Survey of phonon-limited hole mobility at 300 K, basal-plane phonon-limited electron mobility at 300 K and elastic constant C11 in crystals that contain zinc

For 8 crystals that contain zinc, the phonon-limited hole mobility at 300 K, basal-plane phonon-limited electron mobility at 300 K and elastic constant C11 were calculated with PBEsol in Quantum ESPRESSO 7.5. The results follow. The mobility also draws on other calculations: HSE06 bands from VASP, and GGA electron–phonon couplings from Quantum ESPRESSO. Unlike the other columns, the mean atomic mass requires no calculation, only the formula.

| crystal | hole mobility at 300 K (cm²/(V s)) | basal-plane phonon-limited electron mobility at 300 K (cm²/(V s)) | mean atomic mass (u) | C11 (GPa) |
|---|---|---|---|---|
| ZnSiN2 (P3m1) | 28.85 | 485.2 | 30 | 321.7 |
| ZnBeS2 (P3m1) | 52.52 | 82.7 | 35 | 142.6 |
| ZnBeTeSe (R3m) | 241.71 | 826.9 | 70 | 114.6 |
| ZnBeTeSe (P3m1) | 215.66 | 780.8 | 70 | 110.8 |
| ZnSe (wurtzite) | 70.69 | 765.0 | 72 | 104.8 |
| Zn2TeS (R3m) | 183.14 | 479.4 | 73 | 102.6 |
| Zn2TeSe (P-4m2) | 158.16 | 828.6 | 84 | 99.2 |
| MgZnTe2 (P-4m2) | 64.99 | 681.4 | 86 | 70.1 |

The elastic constant C11 ranges from 70.1 GPa for MgZnTe2 to 321.7 GPa for ZnSiN2. A higher elastic constant C11 generally goes with a lower mean atomic mass. Crystals that contain tellurium, 5 in number, show a mean elastic constant C11 of 99.5 GPa, while the others show 189.7 GPa.